# Table of Poisson's ratio and transverse speed of sound for crystals of space group R-3m

The table lists the Poisson's ratio and transverse speed of sound of 10 crystals of space group R-3m, calculated with PBEsol in VASP.

```
crystal,Poisson's ratio,transverse speed of sound (km/s)
Sc2Al2GaN5,0.2166,5.8
Mg2TeSe,0.2303,2.8
ZrTaSi2,0.3202,2.8
NaAsSe2,0.2464,2.4
YZn,0.3084,2.1
ScTlSe2,0.2567,2.1
SnPb4Te3S2,0.2603,1.9
Ca3La3CdPb,0.2594,1.8
CaPbCl4,0.3619,1.8
Ni3O2,0.4065,1.8
```

The Poisson's ratio mostly falls as the transverse speed of sound rises across the table. Compared with ScTlSe2, ZrTaSi2 has the higher transverse speed of sound (2.8 km/s against 2.1 km/s) and still the higher Poisson's ratio (0.3202 against 0.2567).

Whether each of these crystals can be made is not settled by such calculations. Some of them exist only on paper.